### Table of band gap on the k-point mesh and formation energy for crystals of space group P1 that contain oxygen

The band gap on the k-point mesh and formation energy shown here for 14 crystals of space group P1 that contain oxygen come from PBE+U calculations run in VASP. Zero stands for any gap under 0.1 eV.

```
crystal       gap on the k-point mesh (eV)  formation energy (eV/atom)
NbNiO3                                 0.0                       -2.12
BaErMn4O7                              0.1                       -2.52
BaSmMn4O7                              0.2                       -2.49
LiV4Cr3O12                             0.7                       -2.30
Ba6TiV5O18                             0.8                       -3.00
Ba5ZrV4O15                             1.1                       -3.06
TlCoW2O8                               1.3                       -1.77
BaCo2Ge2O8                             1.6                       -2.00
Ba2NiSn2O7                             1.8                       -2.25
Mg2MnFe2O5                             2.3                       -2.21
RbMnO2                                 2.5                       -1.93
Co3Bi4O6F6                             2.5                       -2.03
Li2Mn5Si4O14                           2.6                       -2.68
BaCr2P2O8                              3.0                       -2.77
```

There is no clear connection between the formation energy and the band gap on the k-point mesh for these crystals. The band gap on the k-point mesh ranges from 0.0 eV for NbNiO3 up to 3.0 eV for BaCr2P2O8.